The table below lists the outward shift of the neighbours, maximum shift of a host atom and defect formation energy of 9 point defects in crystals that contain rubidium. All values were calculated with PET-MAD-S 1.6 in UPET.

| crystal | crystal structure | defect | mean outward shift of neighbours (Å) | max. shift of a host atom (Å) | defect formation energy (eV) |
|---|---|---|---|---|---|
| RbW2O6 | Fm-3m | Rb vacancy, cell of 35 atoms | -0.020 | 0.037 | 2.01 |
| RbAgF3 | cubic perovskite | Rb vacancy, cell of 34 atoms | 0.117 | 0.127 | 5.11 |
| RbBiTe2 | P6_3/mmc | Bi vacancy, cell of 31 atoms | -0.015 | 0.118 | 3.33 |
| RbWN2F | P4/mmm | Rb vacancy, cell of 29 atoms | -0.003 | 0.055 | 3.10 |
| Rb2Li2SeS | P2_1/m | S vacancy, cell of 23 atoms | 0.224 | 0.264 | 5.52 |
| Rb2AgPdF6 | I4/mmm | Rb vacancy, cell of 29 atoms | 0.064 | 0.112 | 4.10 |
| Rb2WCl6 | Fm-3m | Rb vacancy, cell of 35 atoms | -0.021 | 0.088 | 3.09 |
| RbZn4As3 | P4/mmm | As-on-Zn antisite, cell of 32 atoms | 0.063 | 0.122 | 1.97 |
| RbTlTe | Pnma | Tl-on-Rb antisite, cell of 24 atoms | -0.044 | 0.110 | 1.53 |

There is a tendency in the table: where the outward shift of the neighbours is larger, the maximum shift of a host atom is usually larger as well. It is a tendency, not a strict law, so some crystals may not follow it. The Rb vacancy in RbW2O6 does not follow this pattern. Its outward shift of the neighbours of -0.020 Å is larger than the -0.044 Å of the Tl-on-Rb antisite in RbTlTe, yet its maximum shift of a host atom, 0.037 Å, is smaller than that of the Tl-on-Rb antisite in RbTlTe (0.110 Å). All defects in this section are neutral. Their energies refer to atoms being exchanged with the pure elements.